### Computed density and volume per atom of crystals of space group P-3m1 that contain boron

The table below lists the density and volume per atom of 11 crystals of space group P-3m1 that contain boron, calculated with PBE in the unnamed code. For clarity, the mean atomic mass is derived from the formula and is not a calculated result.

```
crystal  density (g/cm³)  mean atomic mass (u)  volume per atom (Å³)
NaB4                2.06                    13                  10.7
B2Cl3               2.32                    26                  18.3
B2P5                2.74                    25                  15.3
InSi2B3             3.68                    34                  15.3
Sr2BN               3.79                    50                  21.9
Al3BSb2             4.87                    56                  19.1
InB2As3             5.25                    60                  19.1
Zr7B                6.22                    81                  21.7
Ru3B2               9.48                    65                  11.4
TaMo2B3             9.82                    68                  11.4
W2B2O              13.30                    81                  10.1
```

At the upper end of the volume per atom values is Sr2BN with 21.9 Å³. At the lower end is W2B2O with 10.1 Å³. The volume per atom and the density vary largely independently of each other in these data. The density follows directly from two quantities, the mean atomic mass and the volume per atom: it is their ratio, and with u and Å³ as units a factor of 1.6605 converts it to g/cm³.